Calculated electron affinity, ionisation energy, minimum direct gap and surface energy for films that contain sulfur

For 16 films that contain sulfur, the electron affinity, ionisation energy, minimum direct gap and surface energy were computed at the PBE level with Quantum ESPRESSO. The table gives the results.

```
crystal            crystal structure    film  electron affinity (eV)  ionisation energy (eV)  minimum direct gap (eV)  surface energy (J/m²)
GaInS3(10-10)                    R32   5.6 Å                   4.439                     6.4                      1.9                  0.004
CdS(110)                 zinc blende   8.3 Å                   4.371                     6.0                      1.6                  0.343
Zn2Hg2SeS3(11-20)               P3m1   6.1 Å                   4.338                     5.9                      1.6                  0.216
Cd3TeSeS(010)                   Imm2   8.8 Å                   4.253                     5.4                      1.2                  0.236
AgGaS2(110)                    I-42d   6.1 Å                   4.119                     6.0                      1.9                  0.350
ZnS(10-10)                    P6_3mc  13.3 Å                   3.990                     5.8                      1.8                  0.512
Na4SnS4(001)                 P-42_1c  14.0 Å                   3.868                     5.9                      2.0                  0.349
BeS(110)                 zinc blende   8.6 Å                   3.818                     6.5                      3.2                  0.626
Zn5TeSeS3(100)                  Imm2   8.0 Å                   3.786                     5.2                      1.4                  0.300
BiSbTe2S(010)                   C2/m   4.2 Å                   3.688                     5.1                      1.4                  0.124
SnPbSeS(11-20)                   R3m   8.5 Å                   3.461                     4.5                      1.2                  0.178
SnPbTeS(010)                      Cm   4.4 Å                   3.417                     4.7                      1.4                  0.136
SnPb2S3(010)                  P2_1/m   8.4 Å                   3.247                     4.6                      1.5                  0.186
KScTeS(11-20)                    R3m   6.1 Å                   3.167                     4.3                      1.1                  0.433
NaS(11-20)                  P6_3/mmc   6.8 Å                   2.877                     4.1                      1.3                  0.388
MgS(001)                   rock salt   7.8 Å                   2.841                     5.6                      3.1                  0.410
```

At the top of the minimum direct gap range stands BeS(110) with 3.2 eV. At the bottom stands KScTeS(11-20) with 1.1 eV. Crystals with a larger minimum direct gap mostly have a higher ionisation energy as well. An exception appears between MgS(001) (minimum direct gap 3.1 eV, ionisation energy 5.6 eV) and CdS(110) (minimum direct gap 1.6 eV, ionisation energy 6.0 eV). The minimum direct gap is larger for MgS(001), but its ionisation energy is lower. Averaged over the 5 crystals that contain tellurium, the minimum direct gap is 1.3 eV. The remaining crystals average 1.9 eV.